Maximum gap near the Fermi level and maximum atomic spin moment of point defects in crystals that contain calcium

Here we report the maximum gap near the Fermi level and maximum atomic spin moment for 9 point defects in crystals that contain calcium, all calculated with PBE using SIESTA. Before these calculations, we relax all crystal structures with PBEsol.

```
crystal   crystal structure                                                                    defect  max. gap near the Fermi level (eV)  max. spin moment of an atom (μB)
CaLiSb               P4/nmm  Ca interstitial, +1% biaxial strain in the (001) plane, cell of 25 atoms                               0.771                             0.000
Ba2CaWO6               I4/m                                          F interstitial, cell of 31 atoms                               1.265                             0.489
CaTiO3     cubic perovskite                                       Ti-on-Ca antisite, cell of 40 atoms                               1.744                             1.576
Ca2GeO4              P2_1/c                                                Cl-doped, cell of 28 atoms                               1.859                             0.367
CaGeN2                I-42d                                                Sb-doped, cell of 32 atoms                               1.861                             0.149
CaCl2                  Pnnm                                                                   12.5% S                               3.527                             0.856
CaHfO2F2                R3m                                              Ca vacancy, cell of 23 atoms                               4.463                             0.391
CaF2                 I4/mmm      F vacancy, +1.5% biaxial strain in the (001) plane, cell of 23 atoms                               5.315                             0.200
CaSO4                  Cmcm                                                                     25% Y                               5.985                             0.587
```

In these data, the maximum gap near the Fermi level does not follow the maximum atomic spin moment in any clear way.